## Films with (110) faces: density of states near the Fermi level, mean nearest-neighbour distance and work function

Using SIESTA and PBE, I worked out the density of states near the Fermi level, mean nearest-neighbour distance and work function of 15 films with (110) faces. The results are gathered in the table.

```
crystal,crystal structure,film,DOS within 0.2 eV of the Fermi level (states/eV per atom),mean nearest-neighbour distance (Å),work function (eV)
Mo(110),–,"9 Å, Mo at the surface",1.0,2.67,4.209
Sc2ZnPt(110),–,"9 Å, Sc at the surface",0.7,2.76,3.122
LaYAu2(110),–,"10 Å, Y at the surface",0.8,3.04,2.773
Ti2W3(110),–,"11 Å, Ti at the surface",1.1,2.73,3.822
InTe(110),rock salt,15.6 Å,0.5,3.11,4.271
AlCo(110),–,"8 Å, Al at the surface",0.7,2.43,4.688
Ga2Fe3Co5(110),–,"10 Å, Ga at the surface",0.5,2.42,4.468
TiAlRu2(110),–,"9 Å, Al at the surface",0.6,2.59,4.389
Co(110),fcc,7.5 Å,1.1,2.37,3.887
IrRu(110),P4/mmm,11.4 Å,1.3,2.64,4.863
TiNbRu2(110),–,"9 Å, Nb at the surface",0.6,2.62,4.136
CrCo(110),–,"9 Å, Cr at the surface",1.3,2.42,4.365
TiTaNiRu(110),–,"9 Å, Ni at the surface",1.1,2.55,3.538
Zr4Zn2CoPd(110),–,"10 Å, Co at the surface",1.2,2.73,3.669
LaC2(110),I4/mmm,11.0 Å,0.4,1.77,2.317
```

I looked for a link between the mean nearest-neighbour distance and the work function in these crystals and did not find a clear one.